Table of minimum direct gaps for crystals that contain aluminium

Calculations with HISS in the unnamed plane-wave code gave minimum direct gaps for 8 crystals that contain aluminium. The table collects the results. Before these calculations, all structures were relaxed with r2SCAN. The mean atomic mass is taken from the formula, not from the calculations.

```
crystal            mean atomic mass (u)  minimum direct gap (eV)
Al3GaInSb5 (R3m)                  87.43                     1.04
AlIn2As3 (P3m1)                   80.23                     1.32
AlGaSbAs (P3m1)                   73.35                     0.63
Al6Sb5P (Pmm2)                    66.81                     1.56
Al2GaInP4 (P3m1)                  45.30                     2.33
AlAgO2 (P6_3/mmc)                 41.71                     4.78
Al2GaInN4 (P3m1)                  36.82                     3.05
MgAl2O4 (spinel)                  20.32                     8.38
```

Crystals with a higher mean atomic mass mostly have a smaller minimum direct gap. The rule has exceptions. One exception is Al3GaInSb5. Its mean atomic mass of 87.43 u exceeds the 73.35 u of AlGaSbAs. Its minimum direct gap, 1.04 eV, is nevertheless larger than the 0.63 eV of AlGaSbAs.

At 8.38 eV, MgAl2O4 has the largest minimum direct gap in the table. At the other end stands AlGaSbAs, with 0.63 eV. The 3 crystals that contain antimony have a mean minimum direct gap of 1.08 eV. For the others the mean is 3.97 eV.